Calculated values of the ionisation energy and minimum direct gap are given below for 8 films that contain oxygen. They were obtained with SCAN+rVV10, using VASP. Relaxation of the crystal structures had been carried out with HSE06 before the present calculations were made.

| crystal | crystal structure | film | ionisation energy (eV) | minimum direct gap (eV) |
|---|---|---|---|---|
| Ca2PtO4(100) | Pbam | 8.6 Å | 4.368 | 0.62 |
| LaBiO4(001) | C2/c | 10.3 Å | 5.990 | 1.25 |
| Sr2ScBiO6(11-20) | R-3 | 11.6 Å | 6.227 | 1.78 |
| CaSnO3(11-20) | R-3 | 11.0 Å | 6.558 | 2.85 |
| Bi2SeO6(110) | Ccce | 10.7 Å | 6.947 | 3.10 |
| ZnGeO3(001) | Pnma | 10.0 Å | 7.345 | 2.05 |
| TaGaO4(001) | P2/c | 5.0 Å | 7.367 | 3.43 |
| GeO2(101) | P4_12_12 | 12.3 Å | 8.813 | 3.75 |

At one end of the range lies GeO2(101), with a minimum direct gap of 3.75 eV, and at the other end lies Ca2PtO4(100), with a minimum direct gap of 0.62 eV. The ionisation energy tends to be higher where the minimum direct gap is larger. The tendency does not hold for CaSnO3(11-20) and ZnGeO3(001). Here CaSnO3(11-20) has the larger minimum direct gap (2.85 eV, against 2.05 eV for ZnGeO3(001)), but its ionisation energy, 6.558 eV, is lower than the 7.345 eV found for ZnGeO3(001).